## Minimum direct gap, density and effective hole mass of crystals of three elements

The table below gives minimum direct gap, density and effective hole mass for 6 crystals of three elements. All values were obtained from LDA calculations carried out in SIESTA 5.4.2.

| crystal | structure | minimum direct gap (eV) | density (g/cm³) | hole mass (mₑ) |
|---|---|---|---|---|
| Mg5SeS4 | R3m | 2.7 | 2.36 | 0.7 |
| Al4AsP3 | P3m1 | 2.0 | 2.76 | 0.4 |
| Cs2PdC2 | P-3m1 | 1.8 | 4.89 | 0.6 |
| WMoTe4 | Pmmn | 0.8 | 8.96 | 1.3 |
| Ga4As3P | Cm | 0.8 | 5.11 | 0.1 |
| In3BN4 | P3m1 | 0.3 | 6.57 | 0.2 |

The values of the density span a range between Mg5SeS4, at 2.36 g/cm³, and WMoTe4, at 8.96 g/cm³. A higher density is mostly accompanied by a smaller minimum direct gap in this set, though not in every case. An example that departs from the trend is WMoTe4. Its density of 8.96 g/cm³ lies above the 6.57 g/cm³ of In3BN4, yet its minimum direct gap is larger: 0.8 eV against 0.3 eV. Volumes obtained with LDA are usually slightly smaller than measured, which makes the densities slightly too high.